This brief covers 7 crystals of space group P-43m. Their lattice parameter a and band gap, as listed in the table, were calculated with RPBE in VASP. The values of mean atomic mass derive from the composition, not from the calculations.

```
crystal,a (Å),band gap (eV),mean atomic mass (u)
Mg3CdO4,4.78,2.04,31
Al4AsP3,5.60,1.42,34
Ga3BAs4,5.57,0.48,65
Ga3AlAs4,5.80,0.46,67
Si3Sn5,6.28,0.00,85
Zn3Sb2P4,6.08,0.00,63
Ga3InAs4,5.93,0.00,78
```

Of all entries, the lattice parameter a is largest for Si3Sn5, at 6.28 Å, and smallest for Mg3CdO4, at 4.78 Å. As a rule, though not without exception, the crystals with a larger band gap show a smaller lattice parameter a. Al4AsP3 and Ga3BAs4 run against this tendency. The band gap of Al4AsP3 is larger (1.42 eV against 0.48 eV), yet its lattice parameter a is larger (5.60 Å against 5.57 Å).